### Crystals that contain selenium: transverse speed of sound, volume per atom and longitudinal speed of sound

For 15 crystals that contain selenium we ran PET-OMAD-S+D3(BJ) calculations in UPET. The table shows the resulting transverse speed of sound, volume per atom and longitudinal speed of sound. Unlike the other columns, the mean atomic mass is taken from the formula and not from the calculations.

```
crystal         structure  transverse speed of sound (km/s)  volume per atom (Å³)  longitudinal speed of sound (km/s)  mean atomic mass (u)
ZnSe               P6_222                               2.4                  19.4                               4.489                  72.2
Zn7Se3S4              R3m                               2.5                  19.9                               4.874                  58.8
Zn2Cu4SiGeSe8        Amm2                               2.2                  20.4                               4.446                  69.8
Zn6Se5S                Cm                               2.3                  21.1                               4.496                  68.3
Zn5Te2Se2S            R3m                               2.2                  23.1                               4.201                  77.2
Mg2SeS              P-4m2                               2.2                  23.5                               5.061                  39.9
Cd4SeS3             P-43m                               1.7                  24.8                               3.968                  78.1
ZnIn2Se4             Ama2                               1.9                  25.2                               3.406                  87.3
InCd2CuSe4          I-42m                               1.7                  25.2                               3.751                  89.9
Zn3Te2Se             P3m1                               2.1                  25.2                               3.950                  88.4
ZnCd3Se4               Pc                               1.7                  25.7                               3.704                  89.8
Sr2SeS             P4/mmm                               2.7                  27.1                               4.599                  71.6
Zn3Cd2HgTe3Se3       P31m                               1.5                  27.1                               3.355                 103.4
Sr4Se3S             Pm-3m                               2.6                  27.8                               4.413                  77.4
Cd5Te2Se2S            R3m                               1.5                  28.7                               3.464                 100.7
```

If you compare pairs of crystals, the one with the higher transverse speed of sound mostly also has the higher longitudinal speed of sound. An example that breaks the pattern: Sr4Se3S (transverse speed of sound 2.6 km/s, longitudinal speed of sound 4.413 km/s) and Mg2SeS (transverse speed of sound 2.2 km/s, longitudinal speed of sound 5.061 km/s). Although the transverse speed of sound of Sr4Se3S is higher, its longitudinal speed of sound is lower. The 5 crystals that contain cadmium have a mean transverse speed of sound of 1.6 km/s. For the others the mean is 2.3 km/s.

A calculated crystal is not always one that can be made. Some of the crystals here exist only on paper, and calculations like these cannot settle the question.